The table below lists the work function and density of states near the Fermi level of 11 films that contain oxygen, calculated with PBE in SIESTA. Geometries were taken from a previous relaxation with LDA.

| crystal | crystal structure | film | work function (eV) | DOS within 0.2 eV of the Fermi level (states/eV per atom) |
|---|---|---|---|---|
| Co3Pd2PtSO5(100) | – | 13 Å, S at the surface | 5.09 | 0.36 |
| IrWO4(010) | Cmmm | 9.9 Å | 4.36 | 0.38 |
| Co3Pd2PtSeO5(100) | – | 13 Å, Se at the surface | 4.87 | 0.39 |
| Co3Pd2PtO6(100) | – | 13 Å, O at the surface | 5.13 | 0.45 |
| TaNbW2O8(010) | Cmmm | 10.4 Å | 4.58 | 0.46 |
| Ti3O5(001) | Cmcm | 9.7 Å | 2.92 | 0.46 |
| CdNiO2(11-20) | P3m1 | 9.8 Å | 4.09 | 0.46 |
| Ti3Se2O4(001) | – | 9 Å, Se at the surface | 5.38 | 0.47 |
| TiO(10-10) | P-62m | 11.4 Å | 3.08 | 0.57 |
| VO2(100) | P4_2/mnm | 11.3 Å | 5.46 | 0.64 |
| BaSrCuO3(010) | Imm2 | 4.0 Å | 2.68 | 0.74 |

- The highest density of states near the Fermi level in the table is found for BaSrCuO3(010) (0.74 states/eV per atom), and the lowest density of states near the Fermi level for Co3Pd2PtSO5(100) (0.36 states/eV per atom).
- The values of work function show no clear dependence on density of states near the Fermi level here.
- The mean density of states near the Fermi level is 0.40 states/eV per atom for the 3 crystals that contain palladium and 0.52 states/eV per atom for all others in the table.